For 7 crystals that contain chromium, we calculated the volume per atom and density with PBE+D3(BJ) in VASP 6.6.1, and the results are gathered in the table below. Unlike the other columns, the mean atomic mass needs no calculation of the crystal. The formula fixes it.

```json
[
  {"crystal": "NaCrO2", "structure": "R-3m", "volume per atom (Å³)": 10.2, "density (g/cm³)": 4.346, "mean atomic mass (u)": 27},
  {"crystal": "CrO2", "structure": "P-6m2", "volume per atom (Å³)": 10.3, "density (g/cm³)": 4.527, "mean atomic mass (u)": 28},
  {"crystal": "CrO2", "structure": "CdI2 type", "volume per atom (Å³)": 10.6, "density (g/cm³)": 4.382, "mean atomic mass (u)": 28},
  {"crystal": "CrClO", "structure": "Pmmn", "volume per atom (Å³)": 16.4, "density (g/cm³)": 3.496, "mean atomic mass (u)": 34},
  {"crystal": "Cr2AlC", "structure": "P6_3/mmc", "volume per atom (Å³)": 10.8, "density (g/cm³)": 5.511, "mean atomic mass (u)": 36},
  {"crystal": "CrSBr", "structure": "Pmmn", "volume per atom (Å³)": 21.7, "density (g/cm³)": 4.184, "mean atomic mass (u)": 55},
  {"crystal": "CrI3", "structure": "R-3", "volume per atom (Å³)": 32.7, "density (g/cm³)": 5.498, "mean atomic mass (u)": 108}
]
```

Among these crystals, CrI3 has the largest volume per atom, at 32.7 Å³, and NaCrO2 the smallest volume per atom, at 10.2 Å³. Crystals with a larger volume per atom mostly have a higher mean atomic mass as well, although this is a tendency rather than a strict rule. An exception appears with CrClO and Cr2AlC. The mean atomic mass of CrClO is lower (34 u, against 36 u for Cr2AlC), even though CrClO has the larger volume per atom (16.4 Å³, against 10.8 Å³). The mean volume per atom is 11.9 Å³ among the 4 crystals that contain oxygen and 21.7 Å³ among the rest.